### Table of band gap, electron affinity and ionisation energy for single layers

The table lists 10 single layers with their band gap, electron affinity and ionisation energy. We calculate all values with LDA in Quantum ESPRESSO. Before these calculations we relax all structures with PBE+D3(BJ).

```
crystal    band gap (eV)  electron affinity (eV)  ionisation energy (eV)
HfTiS4               0.3                     5.9                   6.190
ZrHf2S6              1.0                     5.5                   6.540
HfSeS                0.7                     5.3                   5.950
HfCdCl6              3.5                     4.6                   8.131
In4Te2SeS            1.3                     4.6                   5.904
CdCl2                3.7                     4.4                   8.129
InTe                 1.4                     4.2                   5.689
WS2                  1.9                     4.0                   5.941
MoSe2                1.6                     4.0                   5.558
Mg4H2O5              2.7                     1.2                   3.856
```

HfTiS4 has the largest electron affinity in the table, at 5.9 eV. Mg4H2O5 has the smallest, at 1.2 eV. The electron affinity and the band gap tend to move in opposite directions. A larger electron affinity usually goes with a smaller band gap. MoSe2 has an electron affinity of 4.0 eV and a band gap of 1.6 eV. HfCdCl6 has a larger electron affinity, 4.6 eV. Its band gap, 3.5 eV, is nonetheless larger. This pair goes against the trend.